The band gap, mean nearest-neighbour distance and lattice parameter c shown below were not measured but calculated, with LDA in GPAW, for 6 crystals of the NiAs type that contain nitrogen. Band gaps from LDA are generally smaller than what measurements give, and this should be kept in mind when reading them.

```
crystal  band gap (eV)  mean nearest-neighbour distance (Å)  c (Å)
TaN               0.00                                 2.20   5.81
VN                0.00                                 2.03   5.22
GaN               1.08                                 2.12   5.03
TiN               0.00                                 2.09   5.03
AlN               4.89                                 2.02   4.82
BN                1.79                                 1.74   3.98
```

The lattice parameter c and the band gap generally move in opposite directions here: where the lattice parameter c is larger, the band gap is usually smaller. The comparison of AlN with BN goes against the trend. Although AlN has the larger lattice parameter c of the two, 4.82 Å rather than 3.98 Å, its band gap is larger: 4.89 eV against 1.79 eV. The series BN 1.79 eV, AlN 4.89 eV, GaN 1.08 eV replaces one element by the next one down its group, but the band gap does not change in one direction throughout.